**Values of ionisation energy and minimum direct gap for films with (001) faces that contain oxygen**

This table contains calculated ionisation energy and minimum direct gap for 12 films with (001) faces that contain oxygen. Method: PBEsol. Code: GPAW 26.7.0.

| crystal | crystal structure | film | ionisation energy (eV) | minimum direct gap (eV) |
|---|---|---|---|---|
| SrCuO2(001) | Cmcm | 3.9 Å | 4.22 | 0.565 |
| Hf2Ti3O10(001) | – | 7 Å, Hf at the surface | 4.69 | 1.957 |
| Mg3Ge2O5(001) | – | 10 Å, Ge at the surface | 5.07 | 2.505 |
| PbGeO3(001) | C2/m | 20.1 Å | 5.34 | 1.205 |
| Sc2SnO5(001) | – | 10 Å, O at the surface | 5.42 | 3.507 |
| SrMgO2(001) | Pnma | 5.4 Å | 5.52 | 3.037 |
| SrZrO3(001) | Pnma | 11.5 Å | 5.84 | 3.784 |
| HfO2(001) | I4_1/amd | 7.8 Å | 5.98 | 3.791 |
| TiO2(001) | I4_1/amd | 14.3 Å | 6.25 | 1.791 |
| In2O3(001) | C2/m | 13.2 Å | 6.58 | 0.866 |
| ZrO2(001) | – | 8 Å, O at the surface | 7.16 | 3.904 |
| CdSnO3(001) | C2/m | 7.0 Å | 7.71 | 1.444 |

Within this set, the minimum direct gap gives no useful indication of the ionisation energy. Of the crystals listed, CdSnO3(001) has the highest ionisation energy (7.71 eV) and SrCuO2(001) the lowest (4.22 eV).